The table below gives the mean nearest-neighbour distance and band gap of 8 single layers, all calculated with optB86b-vdW in VASP.

```
crystal	mean nearest-neighbour distance (Å)	band gap (eV)
SnS	2.581	1.360
SnSeS	2.645	0.889
SnSe	2.724	0.866
BiSbSe3	2.872	0.714
SnTe	2.918	0.666
SnTeS	2.741	0.000
MoSnSe2S2	2.496	0.000
Ge	2.379	0.000
```

The mean nearest-neighbour distance does not follow the band gap in any clear way in this set.